Calculated maximum atomic spin moment and degree of spin polarisation near the Fermi level of crystals that contain nitrogen

For 6 crystals that contain nitrogen I computed the maximum atomic spin moment and degree of spin polarisation near the Fermi level with revPBE. The calculations were carried out in FLEUR MaX-R8.1, and the table summarizes the results. The crystal structures were relaxed beforehand with PBE. The mean atomic mass follows from the formula and does not depend on the calculations.

| crystal | max. spin moment of an atom (μB) | degree of spin polarisation (%) | mean atomic mass (u) |
|---|---|---|---|
| TiCrCN (P4/mmm) | 2.140 | 54 | 31 |
| CrN (rock salt) | 2.361 | 74 | 33 |
| Zr2VCN2 (Immm) | 0.939 | 31 | 46 |
| CrMoCN (R3m) | 1.473 | 14 | 43 |
| Nb2CrWN4 (P-3m1) | 1.162 | 5 | 60 |
| Ti2CrWN4 (P-3m1) | 1.780 | 13 | 48 |

The mean atomic mass and the maximum atomic spin moment broadly run against each other in this table. A higher mean atomic mass usually comes with a smaller maximum atomic spin moment. I find a departure from this tendency in CrN and TiCrCN. The mean atomic mass is 33 u for CrN and 31 u for TiCrCN, so it is higher for CrN, yet the maximum atomic spin moment of CrN, 2.361 μB, is larger than the 2.140 μB of TiCrCN. At 2.361 μB, the maximum atomic spin moment of CrN is the largest in the table. The smallest maximum atomic spin moment, 0.939 μB, belongs to Zr2VCN2.